### Calculated band gap and effective electron mass for crystals that contain phosphorus

The rows hold 10 crystals that contain phosphorus. Their band gap and effective electron mass are calculated values, obtained with AM05 in SIESTA. Unlike the other values, mean atomic mass is taken directly from the formula.

| crystal | structure | band gap (eV) | electron mass (mₑ) | mean atomic mass (u) |
|---|---|---|---|---|
| K4HgP2 | R-3m | 1.1 | 0.293 | 59.85 |
| GaBSbP | P3m1 | 0.7 | 0.383 | 58.32 |
| Al2In3P5 | I-4m2 | 1.3 | 0.169 | 55.33 |
| Ga5AsP4 | R3m | 1.3 | 0.190 | 54.74 |
| AlInP2 | P-4m2 | 1.4 | 0.261 | 50.94 |
| Li3LaAsP | P3m1 | 0.4 | 0.250 | 44.27 |
| Al2Ga4P3N3 | C222 | 1.0 | 0.154 | 38.98 |
| Al4AsP3 | Amm2 | 1.3 | 0.304 | 34.47 |
| Li6AsP | P-6m2 | 0.6 | 0.292 | 18.44 |
| B4PN3 | P-43m | 1.5 | 0.337 | 14.53 |

Here the band gap of a crystal does not help to predict its effective electron mass. The mean effective electron mass is 0.222 mₑ for the 4 crystals that contain aluminium, and 0.291 mₑ for the rest. The effective electron mass of GaBSbP is the largest here, at 0.383 mₑ. That of Al2Ga4P3N3 is the smallest, at 0.154 mₑ.